## Crystals that contain oxygen: maximum atomic spin moment and maximum atomic orbital moment

The table lists the maximum atomic spin moment and maximum atomic orbital moment of 15 crystals that contain oxygen, calculated with PBEsol+SOC in VASP. Before these calculations, the structures were relaxed with HSE06. The mean atomic mass needs no calculation beyond the formula itself.

```
crystal            max. spin moment of an atom (μB)  mean atomic mass (u)  max. orbital moment of an atom (μB)
V2CuO6 (P-1)                                  0.563                 29.05                                0.046
CuWO4 (P2/c)                                  0.588                 51.90                                0.048
MgVO3 (Cmcm)                                  0.987                 24.65                                0.013
Lu2NiO4 (I4/mmm)                              1.149                 67.52                                0.065
ZrNiO3 (R-3)                                  1.548                 39.58                                0.158
RuPb2BiO6 (Fm-3m)                             1.818                 82.04                                0.052
Mg4VO5 (I4/m)                                 2.541                 22.82                                0.031
ZrCoO3 (R-3)                                  2.572                 39.63                                0.162
SrMnWO6 (P312)                                2.697                 46.93                                0.023
SrCrO2 (P4/mmm)                               3.035                 42.90                                0.033
BiFeO3 (R3c)                                  3.645                 62.56                                0.026
La2InFeO6 (R-3)                               3.954                 54.45                                0.018
MgMnW2O8 (P2)                                 4.375                 47.91                                0.007
MnSnO3 (R-3)                                  4.458                 44.33                                0.000
Mn2As2O7 (C2/m)                               4.494                 33.79                                0.000
```

The largest maximum atomic spin moment belongs to Mn2As2O7 (4.494 μB) and the smallest to V2CuO6 (0.563 μB). Crystals with a larger maximum atomic orbital moment mostly have a smaller maximum atomic spin moment. Compare ZrCoO3 with V2CuO6: the maximum atomic orbital moment is 0.162 μB and 0.046 μB respectively, so ZrCoO3 has the larger maximum atomic orbital moment, yet its maximum atomic spin moment is larger (2.572 μB against 0.563 μB).